The effective electron mass, band gap and formation energy of 9 crystals that contain barium were calculated with r2SCAN, using VASP, and are collected in the table. The mean atomic mass needs no calculation beyond the formula itself.

```
crystal	electron mass (mₑ)	band gap (eV)	mean atomic mass (u)	formation energy (eV/atom)
BaSr2Ti2SnO9 (P3m1)	1.306	2.927	44.7	-3.15
BaPtS3 (P6_3/mmc)	0.420	0.917	85.7	-1.19
BaSc2B2O7 (R32)	0.638	4.639	30.1	-3.20
Ba2VInO6 (Fm-3m)	2.237	2.016	53.6	-2.74
BaTiSe3 (P3m1)	0.936	0.656	84.4	-1.41
Ba2Zr3SnO9 (P4/mmm)	0.954	3.541	54.1	-3.27
BaSrZrTiO6 (P4/nmm)	0.650	2.856	46.0	-3.55
Ba2CaZr3O9 (P-3m1)	0.517	3.758	48.8	-3.58
Ba3HfTi2O9 (Cmmm)	0.723	2.522	55.3	-3.54
```

Of all the entries, BaPtS3 has the highest formation energy, at −1.19 eV/atom. The lowest is that of Ba2CaZr3O9, at −3.58 eV/atom. Where the band gap is larger, the formation energy is mostly lower. The tendency does not hold for BaSc2B2O7 and BaSrZrTiO6. Although BaSc2B2O7 has the larger band gap of the two (4.639 eV, 2.856 eV), its formation energy of −3.20 eV/atom is higher than the −3.55 eV/atom of BaSrZrTiO6. Crystals that contain zirconium (3 of them) have an average formation energy of −3.47 eV/atom, and the others one of −2.54 eV/atom.